## Crystals that contain silicon and their calculated density, volume per atom and formation energy

I ran PBE calculations in Quantum ESPRESSO for 9 crystals that contain silicon, and the table gives the resulting density, volume per atom and formation energy. The mean atomic mass requires no calculation beyond the formula itself.

| crystal | mean atomic mass (u) | density (g/cm³) | volume per atom (Å³) | formation energy (eV/atom) |
|---|---|---|---|---|
| V6AlSiC4 (P-6m2) | 34.06 | 5.25 | 10.8 | −0.569 |
| Ni3PdSi2Ge2 (Pm) | 60.49 | 7.34 | 13.7 | −0.390 |
| Zr2Si3GeN8 (C2/m) | 32.24 | 5.03 | 10.6 | −0.659 |
| Ti2WSiC2 (P6_3mc) | 55.28 | 7.67 | 12.0 | −0.645 |
| Zr2VRu3Si3 (Amm2) | 68.98 | 7.51 | 15.2 | −0.778 |
| Ni2SiGe (P2_1/m) | 54.53 | 6.98 | 13.0 | −0.387 |
| Ge2SiN4 (I-42d) | 32.77 | 4.96 | 11.0 | −0.315 |
| HfPtSi (half-Heusler) | 133.89 | 11.69 | 19.0 | −1.006 |
| Ni2RuMo3Si3 (P3m1) | 65.62 | 7.17 | 15.2 | −0.042 |

On the whole, the mean atomic mass follows the volume per atom: where the volume per atom is larger, the mean atomic mass is usually higher too. Compare Ni2SiGe with Ti2WSiC2. The volume per atom is 13.0 Å³ for Ni2SiGe and 12.0 Å³ for Ti2WSiC2, so it is larger for Ni2SiGe, yet the mean atomic mass of Ni2SiGe, 54.53 u, is lower than the 55.28 u of Ti2WSiC2. The 4 crystals that contain germanium have a mean volume per atom of 12.1 Å³, against 14.4 Å³ for the others.